Work function and density of states near the Fermi level for films that contain oxygen

The table below lists 6 films that contain oxygen with their work function and density of states near the Fermi level. All values were calculated with optB88-vdW in SIESTA. Before running these calculations, we relaxed all structures with PBEsol.

```
crystal       crystal structure                   film  work function (eV)  DOS within 0.2 eV of the Fermi level (states/eV per atom)
V2O3(0001)                 R-3c                  9.5 Å               3.070                                                      0.530
VAl3O6(0001)                  –  9 Å, V at the surface               3.249                                                      0.509
NbRuO4(100)                Cmmm                  9.7 Å               4.999                                                      0.793
NbWO4(010)                 Cmmm                  3.5 Å               5.185                                                      0.514
VRuO4(100)                 Cmmm                  6.5 Å               5.303                                                      0.460
TiCrO4(100)                Cmmm                  9.6 Å               6.469                                                      0.354
```

If you compare pairs of crystals, the one with the larger work function mostly has the lower density of states near the Fermi level. An example that breaks the pattern: NbRuO4(100) (work function 4.999 eV, density of states near the Fermi level 0.793 states/eV per atom) and V2O3(0001) (work function 3.070 eV, density of states near the Fermi level 0.530 states/eV per atom). Although the work function of NbRuO4(100) is larger, its density of states near the Fermi level is higher. Among these crystals, NbRuO4(100) has the highest density of states near the Fermi level (0.793 states/eV per atom) and TiCrO4(100) the lowest (0.354 states/eV per atom).